We calculated maximum instantaneous d-shell moment and maximum lasting d-shell moment for 8 crystals of three elements. The method was PBEsol+DMFT. The program was w2dynamics. The results are listed below. Geometries were taken from an r2SCAN relaxation done beforehand. The DMFT results are for the paramagnetic state at 600 K.

```
crystal,max. instantaneous moment of a d shell (μB),max. lasting moment of a d shell (μB)
FePbO2 (Cmcm),3.75,3.67
V3CN2 (Amm2),1.69,0.10
HfNi2Si2 (I4/mmm),0.96,0.05
Ta3NbO5 (Cm),1.56,0.06
SrNi2Ge2 (I4/mmm),0.98,0.07
Ca2Ti2O5 (P4/mmm),1.32,0.15
YAl2Ni (P4/mmm),1.04,0.11
FeNi6Sn (P4/mmm),2.80,2.60
```

Where the maximum instantaneous d-shell moment is larger, the maximum lasting d-shell moment is usually larger too. V3CN2 and Ca2Ti2O5 run against this tendency. The maximum instantaneous d-shell moment of V3CN2 is larger, at 1.69 μB against 1.32 μB. Yet its maximum lasting d-shell moment is smaller, at 0.10 μB against 0.15 μB. The maximum lasting d-shell moment ranges from 0.05 μB for HfNi2Si2 to 3.67 μB for FePbO2.